# Computed density, minimum optical phonon frequency, shear modulus and elastic constant C44 for selected crystals of space group P4/mmm

We calculated the density, minimum optical phonon frequency, shear modulus and elastic constant C44 for 6 crystals of space group P4/mmm with revPBE in SIESTA 5.4.2. The results are given in the table.

```
crystal    density (g/cm³)  min. optical phonon at Γ (cm⁻¹)  shear modulus (GPa)  C44 (GPa)
Ba2TiPbO6              6.9                          -370.08                78.20       76.0
ReWO6                  7.0                            30.34               125.44       65.5
TiTaC2                 9.7                           233.95               215.24      194.6
CrWO6                  5.2                          -567.21               112.26       66.7
ZrHfN2                10.2                           170.82               144.45      113.3
CsHg4As3               8.5                            18.63                 8.21        6.6
```

Of all entries, TiTaC2 had the highest elastic constant C44 (194.6 GPa) and CsHg4As3 the lowest elastic constant C44 (6.6 GPa). When the crystals were compared by elastic constant C44 and by shear modulus, a higher elastic constant C44 was mostly matched by a higher shear modulus. This did not hold for Ba2TiPbO6 and ReWO6. Although the elastic constant C44 was higher for Ba2TiPbO6 (76.0 GPa) than for ReWO6 (65.5 GPa), the shear modulus of Ba2TiPbO6 (78.20 GPa) was lower than that of ReWO6 (125.44 GPa).

The negative entries in the table were imaginary frequencies written as negative numbers. They showed that the structure was not stable in this form.